# Calculated values of density of states near the Fermi level, work function and surface energy across films with (001) faces

For 18 films with (001) faces, the table reports the density of states near the Fermi level, work function and surface energy. All entries come from PBE calculations that we run in Quantum ESPRESSO 7.5.

| crystal | crystal structure | film | DOS within 0.2 eV of the Fermi level (states/eV per atom) | work function (eV) | surface energy (J/m²) |
|---|---|---|---|---|---|
| WMo6(001) | C2/m | 5.2 Å | 1.2 | 3.76 | 3.1 |
| Cs2Mo(001) | Pnma | 18.9 Å | 0.9 | 2.01 | 0.1 |
| Co3Se4(001) | C2/m | 10.7 Å | 0.8 | 5.01 | 1.0 |
| FeCo(001) | Imma | 12.1 Å | 0.8 | 4.87 | 2.3 |
| YNi(001) | Pnma | 8.2 Å | 0.8 | 3.12 | 1.3 |
| Fe2Co3(001) | I4/mmm | 14.2 Å | 0.7 | 4.11 | 2.4 |
| Pd2SiGe(001) | P2_1/m | 6.3 Å | 0.6 | 4.33 | 1.1 |
| Hf2TiN3(001) | Immm | 9.4 Å | 0.5 | 3.62 | 2.7 |
| RhRuO4(001) | P2_1/c | 10.3 Å | 0.5 | 5.41 | 1.3 |
| AlAs(001) | rock salt | 15.9 Å | 0.5 | 4.68 | 0.4 |
| HfNbO4(001) | P2_1/c | 5.3 Å | 0.4 | 4.27 | 1.0 |
| LaB12(001) | Fm-3m | 7.6 Å | 0.4 | 4.62 | 3.3 |
| Sr2VO4(001) | I4/mmm | 6.4 Å | 0.4 | 1.83 | 0.6 |
| Zr2HfCN2(001) | Immm | 9.8 Å | 0.4 | 2.52 | 2.3 |
| Ti6CN5(001) | Cmmm | 19.2 Å | 0.4 | 2.95 | 1.1 |
| VO2(001) | C2/m | 6.2 Å | 0.4 | 4.38 | 0.4 |
| MnO2(001) | rutile | 5.8 Å | 0.3 | 5.78 | 1.4 |
| ScP(001) | rock salt | 15.9 Å | 0.1 | 4.42 | 0.7 |

MnO2(001) has the largest work function in the table (5.78 eV), and Sr2VO4(001) has the smallest work function (1.83 eV). No systematic connection between density of states near the Fermi level and work function appears in these data. For the 3 entries that contain nitrogen, the average work function comes to 3.03 eV, while the remaining entries average 4.17 eV.